# Defect formation energy and maximum gap near the Fermi level of hydrogen interstitials

Listed below are 11 hydrogen interstitials together with their defect formation energy and maximum gap near the Fermi level. All values were calculated with PBE using VASP 6.6.1.

```json
[
  {"crystal": "Mg5Zn2O7", "crystal structure": "C2/m", "defect": "H interstitial, cell of 43 atoms", "defect formation energy (eV)": 2.9, "max. gap near the Fermi level (eV)": 2.62},
  {"crystal": "Al2Ga3As3P2", "crystal structure": "R3m", "defect": "H interstitial, cell of 31 atoms", "defect formation energy (eV)": 1.8, "max. gap near the Fermi level (eV)": 0.98},
  {"crystal": "MgSiAs2", "crystal structure": "I-42d", "defect": "H interstitial, cell of 33 atoms", "defect formation energy (eV)": 1.7, "max. gap near the Fermi level (eV)": 1.20},
  {"crystal": "Al5GaAs6", "crystal structure": "Cm", "defect": "H interstitial, cell of 37 atoms", "defect formation energy (eV)": 1.7, "max. gap near the Fermi level (eV)": 1.00},
  {"crystal": "Si", "crystal structure": "diamond", "defect": "H interstitial, cell of 33 atoms", "defect formation energy (eV)": 1.5, "max. gap near the Fermi level (eV)": 0.35},
  {"crystal": "RbKH2", "crystal structure": "R-3m", "defect": "H interstitial, cell of 29 atoms", "defect formation energy (eV)": 1.2, "max. gap near the Fermi level (eV)": 2.25},
  {"crystal": "BaTiO3", "crystal structure": "Amm2", "defect": "H interstitial, cell of 31 atoms", "defect formation energy (eV)": 1.2, "max. gap near the Fermi level (eV)": 2.14},
  {"crystal": "Ga2O3", "crystal structure": "C2/m", "defect": "H interstitial, cell of 31 atoms", "defect formation energy (eV)": 1.1, "max. gap near the Fermi level (eV)": 1.86},
  {"crystal": "Sc6AlInN8", "crystal structure": "P2/m", "defect": "H interstitial, cell of 33 atoms", "defect formation energy (eV)": 1.0, "max. gap near the Fermi level (eV)": 0.51},
  {"crystal": "ZrHfTi2O8", "crystal structure": "P2", "defect": "H interstitial, cell of 37 atoms", "defect formation energy (eV)": 0.9, "max. gap near the Fermi level (eV)": 2.97},
  {"crystal": "Ti5SiN8", "crystal structure": "I-4", "defect": "H interstitial, cell of 29 atoms", "defect formation energy (eV)": 0.2, "max. gap near the Fermi level (eV)": 1.07}
]
```

The defect formation energy of the H interstitial in Mg5Zn2O7, 2.9 eV, is the highest value in the table. At the other end, 0.2 eV is obtained for the H interstitial in Ti5SiN8. The defect formation energy cannot be told from the maximum gap near the Fermi level here, since no clear relation between the two is found. The 3 crystals that contain titanium have a mean defect formation energy of 0.8 eV, the others one of 1.6 eV. Defect energies are for neutral defects, with atoms exchanged with the pure elements.